Calculated band gap, volume per atom and density of states near the Fermi level of crystals that contain lutetium

The table lists the band gap, volume per atom and density of states near the Fermi level of 8 crystals that contain lutetium, calculated with PBE in Quantum ESPRESSO 7.5. PBE usually gives band gaps smaller than measured values.

```
crystal	structure	band gap (eV)	volume per atom (Å³)	DOS within 0.2 eV of the Fermi level (states/eV per atom)
LuYTi2O6	P4/mmm	0.000	11.6	0.39
Lu4Sb2O	I4/mmm	0.000	22.7	0.49
LuTiTeO6	P312	0.000	12.6	0.49
LuBi	rock salt	0.000	30.0	0.14
LuSe	rock salt	0.000	22.1	0.48
LuAl2	cubic Laves	0.000	19.3	0.59
LuTe	rock salt	0.000	27.4	0.58
LuAuSn	half-Heusler	0.000	24.4	0.07
```

In this table, the volume per atom and the density of states near the Fermi level show no clear relation. The volume per atom ranges from 11.6 Å³ for LuYTi2O6 to 30.0 Å³ for LuBi.